Computed formation energy, volume per atom and lattice parameter c for crystals of space group P4/mcc that contain arsenic

For 14 crystals of space group P4/mcc that contain arsenic, the formation energy, volume per atom and lattice parameter c were calculated with PBE in VASP. The results are given in the following table.

| crystal | formation energy (eV/atom) | volume per atom (Å³) | c (Å) |
|---|---|---|---|
| V4CoAs | -0.17 | 13.5 | 4.88 |
| V4CuAs | 0.00 | 13.8 | 5.03 |
| V4PdAs | -0.06 | 14.5 | 5.12 |
| MnMo4As | 0.08 | 15.0 | 5.13 |
| Nb4MnAs | -0.19 | 16.9 | 5.21 |
| Ti4CrAs | -0.26 | 16.3 | 5.34 |
| Hf4NiAs | -0.55 | 18.7 | 5.35 |
| Ti4MnAs | -0.37 | 16.1 | 5.43 |
| Zr4CoAs | -0.57 | 19.4 | 5.52 |
| Zr4MnAs | -0.44 | 19.8 | 5.62 |
| Hf4MnAs | -0.42 | 19.3 | 5.71 |
| Er4CoAs | -0.51 | 23.8 | 6.08 |
| Er4NiAs | -0.56 | 24.0 | 6.14 |
| Nd4NiAs | -0.47 | 27.5 | 6.63 |

At 27.5 Å³, the volume per atom of Nd4NiAs is the largest in this set. That of V4CoAs, at 13.5 Å³, is the smallest. In general, crystals with a larger volume per atom also have a larger lattice parameter c, although the relation is not strict. This does not hold for Nb4MnAs and Ti4MnAs. The volume per atom is 16.9 Å³ for Nb4MnAs and 16.1 Å³ for Ti4MnAs, whereas the lattice parameter c is 5.21 Å for Nb4MnAs and 5.43 Å for Ti4MnAs, so that the lattice parameter c of Nb4MnAs is smaller.